### Outward shift of the neighbours and density of states near the Fermi level of niobium vacancies in crystals that contain nitrogen

The table lists the outward shift of the neighbours and density of states near the Fermi level of 7 niobium vacancies in crystals that contain nitrogen. All values were calculated with PBE in Quantum ESPRESSO.

| crystal | crystal structure | defect | mean outward shift of neighbours (Å) | DOS within 0.4 eV of the Fermi level (states/eV per atom) |
|---|---|---|---|---|
| NbN | WC type | Nb vacancy, cell of 35 atoms | 0.114 | 0.21 |
| Ti2NbCN2 | P3m1 | Nb vacancy, cell of 23 atoms | 0.037 | 0.34 |
| HfNbN2 | P-6m2 | Nb vacancy, cell of 35 atoms | 0.111 | 0.35 |
| TiNb2Mo2N5 | P3m1 | Nb vacancy (site 2 of 2), cell of 39 atoms | 0.068 | 0.37 |
| Ti2NbN3 | Immm | Nb vacancy, cell of 29 atoms | 0.023 | 0.40 |
| Nb2N | P-31m | Nb vacancy, cell of 26 atoms | 0.046 | 0.44 |
| Nb2VCN2 | I4/mmm | Nb vacancy, cell of 29 atoms | 0.011 | 0.45 |

No crystal in the table has an outward shift of the neighbours above that of the Nb vacancy in NbN, which is 0.114 Å. No crystal has one below that of the Nb vacancy in Nb2VCN2, which is 0.011 Å. Crystals with a higher density of states near the Fermi level mostly have a smaller outward shift of the neighbours. Not every pair follows the trend. For the Nb vacancy in TiNb2Mo2N5, the density of states near the Fermi level is 0.37 states/eV per atom and the outward shift of the neighbours is 0.068 Å. For the Nb vacancy in Ti2NbCN2, they are 0.34 states/eV per atom and 0.037 Å. So the Nb vacancy in TiNb2Mo2N5 has the higher density of states near the Fermi level but the larger outward shift of the neighbours.